Calculated maximum atomic spin moment and gap between filled and empty levels across point defects in crystals that contain oxygen

The table lists 21 point defects in crystals that contain oxygen. For each one it gives the maximum atomic spin moment and gap between filled and empty levels. All values were calculated with PBE0 in VASP 6.6.1. Before these calculations, the structures had been relaxed with r2SCAN.

| crystal | crystal structure | defect | max. spin moment of an atom (μB) | gap between filled and empty levels (eV) |
|---|---|---|---|---|
| VMnCuO4 | Cmcm | Ti-doped, cell of 28 atoms | 4.52 | 0.95 |
| LaFe2BiO6 | R3 | Pb-doped, cell of 30 atoms | 4.13 | 1.84 |
| Ba6Ni5O15 | R32 | Ag-doped, cell of 26 atoms | 1.94 | 2.50 |
| Sr2NiMoO6 | I4/m | 16.7% N | 0.97 | 1.46 |
| YNbO4 | P2/c | Zr-doped, cell of 24 atoms | 0.82 | 2.01 |
| TiSnPb2O6 | R3m | Sb-doped, cell of 30 atoms | 0.80 | 1.54 |
| Zr3TiO8 | I-42m | Zr vacancy (8-fold site), cell of 23 atoms | 0.69 | 1.33 |
| SnSiO4 | Cmmm | 12.5% N | 0.63 | 3.82 |
| BaZrO3 | I4/mcm | 16.7% N | 0.61 | 0.00 |
| InBO3 | R-3c | N-doped, cell of 40 atoms | 0.60 | 4.02 |
| Zn2Ni3O8 | P6_3mc | Zn vacancy (4-fold site), cell of 25 atoms | 0.58 | 1.64 |
| Ta2NbSbO10 | Cm | 10% N | 0.58 | 2.97 |
| Ta3VO10 | Pm | 5% N | 0.57 | 2.21 |
| BaAlBO3F2 | P-62c | 25% La | 0.55 | 0.00 |
| WSnO4 | P2_13 | In-doped, cell of 24 atoms | 0.48 | 2.30 |
| In2CdO4 | spinel | Cd vacancy, cell of 27 atoms | 0.45 | 2.12 |
| TiO2 | Pbcn | 25% Ga | 0.42 | 2.16 |
| BPO4 | I-4 | Si-doped, cell of 30 atoms | 0.27 | 1.92 |
| Mg5ZnO6 | C2/m | Mg vacancy (site 3 of 3), cell of 23 atoms | 0.27 | 0.00 |
| ZrHfGe2O8 | I-4 | 25% Ga | 0.14 | 0.00 |
| CaAs2O6 | P-31m | Sn-doped, cell of 27 atoms | 0.08 | 0.00 |

There is no obvious pattern between the gap between filled and empty levels and the maximum atomic spin moment in these data. Ti-doped VMnCuO4 has the largest maximum atomic spin moment in the table, at 4.52 μB. Sn-doped CaAs2O6 has the smallest, at 0.08 μB.